Listed below are 15 films with (110) faces with their mean nearest-neighbour distance and surface energy. All values were calculated with SevenNet-l3i5, using SevenNet.

```
crystal,crystal structure,film,mean nearest-neighbour distance (Å),surface energy (J/m²)
LaTe(110),rock salt,13.6 Å,3.20,0.55
MnAu2(110),I4/mmm,11.8 Å,2.79,0.76
SnPb2S3(110),I4/mmm,11.9 Å,2.69,0.08
CuI(110),zinc blende,10.6 Å,2.57,0.10
InP(110),zinc blende,16.8 Å,2.56,0.57
Al2CuRu(110),P4/mmm,6.4 Å,2.54,1.67
HfNiGe(110),half-Heusler,12.3 Å,2.51,1.57
Cr2In(110),I4/mmm,10.6 Å,2.48,1.60
MnAlCo2(110),Heusler,8.0 Å,2.43,2.00
BeTe(110),zinc blende,9.9 Å,2.40,0.36
GaCuSe2(110),I-42d,8.0 Å,2.39,0.35
FeNi(110),P4/mmm,6.9 Å,2.38,2.29
BaFe2S3(110),Cmcm,13.5 Å,2.33,0.18
Mg3ZnO4(110),P4/mmm,4.2 Å,2.13,0.78
CaSO4(110),F-43m,9.1 Å,1.59,0.42
```

LaTe(110) has the largest mean nearest-neighbour distance in the table, at 3.20 Å, and CaSO4(110) the smallest, at 1.59 Å. In this set, the mean nearest-neighbour distance does not follow the surface energy in any clear way.